The table gives formation energy and bulk modulus for 6 crystals that contain palladium, calculated with PBE in VASP.

| crystal | structure | formation energy (eV/atom) | bulk modulus (GPa) |
|---|---|---|---|
| MnPd3 | Cu3Au type | -0.2305 | 152.1 |
| LiMgCdPd | F-43m | -0.4586 | 66.4 |
| Pd3Ge | Cu3Au type | -0.3733 | 159.9 |
| Co3Pd | Cu3Au type | 0.0659 | 189.4 |
| InAuPdPt | Pmm2 | -0.3099 | 151.4 |
| YPdGe | half-Heusler | -0.7681 | 87.6 |

Of all entries, Co3Pd has the highest formation energy (0.0659 eV/atom) and YPdGe the lowest (-0.7681 eV/atom). As a rule, though not in every case, the crystals with a higher bulk modulus also have a higher formation energy. An exception is Pd3Ge. Its bulk modulus, 159.9 GPa, is higher than that of MnPd3, 152.1 GPa, but its formation energy, -0.3733 eV/atom, is lower than the -0.2305 eV/atom of MnPd3.